**Computed lattice parameter b, density, shear modulus and bulk modulus of crystals of space group Immm that contain platinum**

The table covers 6 crystals of space group Immm that contain platinum. Their lattice parameter b, density, shear modulus and bulk modulus were not measured but calculated, using EAM as implemented in LAMMPS.

| crystal | b (Å) | density (g/cm³) | shear modulus (GPa) | bulk modulus (GPa) |
|---|---|---|---|---|
| Ag4Pt | 4.000 | 12.9 | 38.92 | 122.53 |
| FeCo5NiPt | 5.044 | 11.1 | 55.52 | 179.93 |
| Co5NiPt2 | 5.155 | 13.1 | 57.52 | 192.94 |
| Pd3Pt2 | 3.905 | 16.0 | 64.01 | 260.70 |
| CoNi5Pt2 | 5.113 | 13.4 | 67.44 | 203.82 |
| FeCoNi5Pt | 5.012 | 11.3 | 70.08 | 191.92 |

The density ranged from 11.1 g/cm³ for FeCo5NiPt to 16.0 g/cm³ for Pd3Pt2. In most pairs of crystals, the one with the higher bulk modulus also had the higher density. FeCo5NiPt and Ag4Pt did not fit this. The bulk modulus of FeCo5NiPt was higher (179.93 GPa against 122.53 GPa), but its density, 11.1 g/cm³, was lower than the 12.9 g/cm³ of Ag4Pt.